For 9 crystals of space group Pmn2_1 we calculated minimum optical phonon frequency, bulk modulus and maximum zone-centre phonon frequency without LO shift with PET-MAD-S 1.6, using UPET, and collected the results in the table.

```json
[
  {"crystal": "CdPbTe2", "min. optical phonon at Γ (cm⁻¹)": 27.63, "bulk modulus (GPa)": 36, "max. phonon at Γ, no LO shift (cm⁻¹)": 125.4},
  {"crystal": "Al2SeS", "min. optical phonon at Γ (cm⁻¹)": 67.08, "bulk modulus (GPa)": 38, "max. phonon at Γ, no LO shift (cm⁻¹)": 462.2},
  {"crystal": "MgAl2InSi2", "min. optical phonon at Γ (cm⁻¹)": 71.36, "bulk modulus (GPa)": 66, "max. phonon at Γ, no LO shift (cm⁻¹)": 355.8},
  {"crystal": "Zr2SiAs", "min. optical phonon at Γ (cm⁻¹)": 71.98, "bulk modulus (GPa)": 112, "max. phonon at Γ, no LO shift (cm⁻¹)": 340.0},
  {"crystal": "OsBiP", "min. optical phonon at Γ (cm⁻¹)": 74.50, "bulk modulus (GPa)": 147, "max. phonon at Γ, no LO shift (cm⁻¹)": 463.9},
  {"crystal": "TaPtSi2", "min. optical phonon at Γ (cm⁻¹)": 81.96, "bulk modulus (GPa)": 162, "max. phonon at Γ, no LO shift (cm⁻¹)": 377.9},
  {"crystal": "ZrPtSi2", "min. optical phonon at Γ (cm⁻¹)": 101.86, "bulk modulus (GPa)": 145, "max. phonon at Γ, no LO shift (cm⁻¹)": 381.8},
  {"crystal": "TiNbO4", "min. optical phonon at Γ (cm⁻¹)": 104.39, "bulk modulus (GPa)": 219, "max. phonon at Γ, no LO shift (cm⁻¹)": 684.1},
  {"crystal": "ScNbB2", "min. optical phonon at Γ (cm⁻¹)": 178.10, "bulk modulus (GPa)": 165, "max. phonon at Γ, no LO shift (cm⁻¹)": 652.9}
]
```

ScNbB2 tops the table in minimum optical phonon frequency with 178.10 cm⁻¹, while CdPbTe2 comes last with 27.63 cm⁻¹. The minimum optical phonon frequency and the bulk modulus tend to rise together: a higher minimum optical phonon frequency usually comes with a higher bulk modulus. The tendency does not hold for ZrPtSi2 and OsBiP. The minimum optical phonon frequency of ZrPtSi2 is higher, at 101.86 cm⁻¹ against 74.50 cm⁻¹, but its bulk modulus is lower: 145 GPa against 147 GPa.